**Calculated distance to the site's neighbours and maximum gap near the Fermi level for point defects in crystals that contain germanium**

For 13 point defects in crystals that contain germanium we calculated the distance to the site's neighbours and maximum gap near the Fermi level with LDA, using CP2K 2026.2, and the results are collected in the following table.

| crystal | crystal structure | defect | mean distance to neighbours (Å) | max. gap near the Fermi level (eV) |
|---|---|---|---|---|
| MgGeP2 | I-42d | Al-doped, cell of 32 atoms | 2.33 | 1.456 |
| Si7Ge3 | Cm | P-doped, cell of 30 atoms | 2.32 | 0.535 |
| Si7Ge | P3m1 | Sb-doped, cell of 32 atoms | 2.53 | 0.226 |
| GeSe2 | – | 12.5% Al, sheet | 2.39 | 0.652 |
| GeBi2Te4 | R3m | 6.25% As | 3.04 | 0.233 |
| Si2GeC | I-42d | Sb-doped, cell of 32 atoms | 2.50 | 0.212 |
| GeSnBi4Se8 | – | 25% Pb, sheet | 2.99 | 0.332 |
| Sc2Ge2Te5 | P-3m1 | Sb-doped, cell of 36 atoms | 2.83 | 0.308 |
| SiGe | P-3m1 | 6.25% Ga, −1.2% biaxial strain in the (0001) plane | 2.37 | 0.222 |
| Si3Ge | P-6m2 | 1.85% P | 2.36 | 0.231 |
| GeS2 | – | 25% In, sheet | 2.42 | 1.368 |
| SiGe3 | R3m | Sb-doped, cell of 28 atoms | 2.58 | 0.369 |
| Si2GeSn | R3m | B-doped, cell of 28 atoms | 2.19 | 0.280 |

The largest distance to the site's neighbours belongs to GeBi2Te4 with 6.25% As (3.04 Å). The smallest distance to the site's neighbours belongs to B-doped Si2GeSn (2.19 Å). For these crystals, the maximum gap near the Fermi level and the distance to the site's neighbours seem to vary independently of each other.